# Computed formation energy and density of states near the Fermi level of crystals of space group R3m

Here we list formation energy and density of states near the Fermi level for 10 crystals of space group R3m. The calculations used PBE and were run in SIESTA. The column for mean atomic mass is taken from the formula. No calculation was needed for it.

```
crystal     formation energy (eV/atom)  DOS within 0.2 eV of the Fermi level (states/eV per atom)  mean atomic mass (u)
InB3P4                           -0.16                                                       0.21                  33.9
InCuO3                           -0.93                                                       0.38                  45.3
CoNiSi2Ge2                       -0.21                                                       0.25                  53.2
Al2NiAg                          -0.07                                                       0.50                  55.1
Si2GeSn                           0.13                                                       0.05                  61.9
NiAgAsCl                         -0.15                                                       0.61                  69.2
SiGePbC                           0.61                                                       0.09                  80.0
TaNbMnMo3                         0.04                                                       1.04                 102.8
LaY                               0.00                                                       1.51                 113.9
CdSnBiSb                          0.13                                                       0.52                 140.5
```

SiGePbC has the highest formation energy in the table, 0.61 eV/atom. InCuO3 has the lowest formation energy, -0.93 eV/atom. The table shows a trend. Where the formation energy is higher, the mean atomic mass is mostly higher. The trend does not hold for Si2GeSn and LaY. Formation energy: 0.13 eV/atom for Si2GeSn, 0.00 eV/atom for LaY. Mean atomic mass: 61.9 u for Si2GeSn, 113.9 u for LaY. So Si2GeSn has the higher formation energy, but its mean atomic mass is lower. Mean formation energy: 0.18 eV/atom for the 3 crystals that contain germanium, -0.16 eV/atom for the others.